Below are 15 crystals that contain tellurium. Their band gaps were calculated using HSE06@PBE as implemented in GPAW. The geometries used here come from an earlier relaxation with PBEsol. The mean atomic mass is not a calculated result but follows from the formula.

```
crystal             band gap (eV)  mean atomic mass (u)
CdPb3Te4 (C2/m)              0.57                 155.6
Zn8Te4SeS3 (I-4m2)           1.83                  75.5
ZnHgTeSe (P2)                0.60                 118.1
Mg5CdTe5Se (Cm)              2.75                  79.2
Zn4TeSe3 (P3m1)              1.41                  78.3
Mg3Zn3Te5Se (P31m)           1.90                  82.2
Sr2TeO5 (C2/c)               4.23                  47.9
Cs2TeSe4 (C2/m)              1.52                 101.3
MgZnHgTe3 (P3m1)             1.25                 112.2
ZnHgPbTe3 (Imm2)             0.91                 142.7
TeSO6 (R-3)                  2.80                  32.0
Pb3Te2S (I4/mmm)             0.45                 151.5
Mg3TeS2 (P31m)               3.11                  44.1
RbLuTe2 (I4/mcm)             2.57                 128.9
NaLaTe2 (R-3m)               2.03                 104.3
```

In most cases a crystal with a higher mean atomic mass has a smaller band gap. Not every pair fits. RbLuTe2 has a mean atomic mass of 128.9 u and Zn4TeSe3 one of 78.3 u, yet the band gap of RbLuTe2 (2.57 eV) is larger than that of Zn4TeSe3 (1.41 eV). The mean band gap is 0.64 eV for the 3 crystals that contain lead and 2.17 eV for the others. Sr2TeO5 has the largest band gap in the table (4.23 eV), and Pb3Te2S the smallest band gap (0.45 eV).